Below are 16 point defects in crystals that contain germanium, each with its change in volume per atom, density of states near the Fermi level and distance to the site's neighbours as calculated with PBEsol in GPAW.

| crystal | crystal structure | defect | change in volume (%) | DOS within 0.4 eV of the Fermi level (states/eV per atom) | mean distance to neighbours (Å) |
|---|---|---|---|---|---|
| Hf3Ge2 | P4/mbm | Sn-doped, cell of 30 atoms | 1.42 | 0.6 | 2.846 |
| GePb | P3m1 | Ag-doped, cell of 24 atoms | -2.12 | 0.4 | 3.435 |
| Zr2SiGe | Pmn2_1 | 25% Ga | 0.94 | 0.3 | 2.768 |
| SiGe7 | R3 | 14.3% Sb | 4.89 | 0.3 | 2.697 |
| Li2AlGa2Ge | Cm | Zn-doped, cell of 24 atoms | -0.71 | 0.3 | 2.615 |
| WGe2 | I4/mmm | Nb-doped, cell of 27 atoms | 0.60 | 0.3 | 2.720 |
| SiGe2Sn | P6_3mc | 25% Nb, +0.8% biaxial strain in the (0001) plane | -0.25 | 0.3 | 2.532 |
| PdPtSiGe | Pmn2_1 | 25% Ga | -0.54 | 0.2 | 2.661 |
| GePb3C2 | P3m1 | 25% B | 0.30 | 0.2 | 2.332 |
| WSiGe | I4mm | 11.1% V | -0.51 | 0.2 | 2.633 |
| WMoSi2Ge2 | P4mm | 6.25% Ga | 0.04 | 0.2 | 2.672 |
| Ge | diamond | 3.12% As | 0.86 | 0.2 | 2.516 |
| W3Si5Ge | Fmm2 | As-doped, cell of 27 atoms | 0.89 | 0.2 | 2.663 |
| GeSn | zinc blende | 12.5% P | 0.16 | 0.2 | 2.649 |
| Ge5C | I-4m2 | Al-doped, cell of 30 atoms | 3.74 | 0.2 | 2.546 |
| Si7Ge | R3 | Al-doped, cell of 32 atoms | 0.15 | 0.1 | 2.467 |

Crystals with a higher density of states near the Fermi level mostly have a larger distance to the site's neighbours too. WMoSi2Ge2 with 6.25% Ga and SiGe2Sn with 25% Nb are one counterexample. The density of states near the Fermi level of SiGe2Sn with 25% Nb (0.3 states/eV per atom) is higher than that of WMoSi2Ge2 with 6.25% Ga (0.2 states/eV per atom), but the distance to the site's neighbours of SiGe2Sn with 25% Nb (2.532 Å) is smaller than that of WMoSi2Ge2 with 6.25% Ga (2.672 Å). Zn-doped Li2AlGa2Ge and As-doped W3Si5Ge also break the tendency. Zn-doped Li2AlGa2Ge has the higher density of states near the Fermi level of the two, 0.3 states/eV per atom against 0.2 states/eV per atom, while its distance to the site's neighbours of 2.615 Å is smaller than the 2.663 Å of As-doped W3Si5Ge. The distance to the site's neighbours ranges from 2.332 Å for GePb3C2 with 25% B up to 3.435 Å for Ag-doped GePb.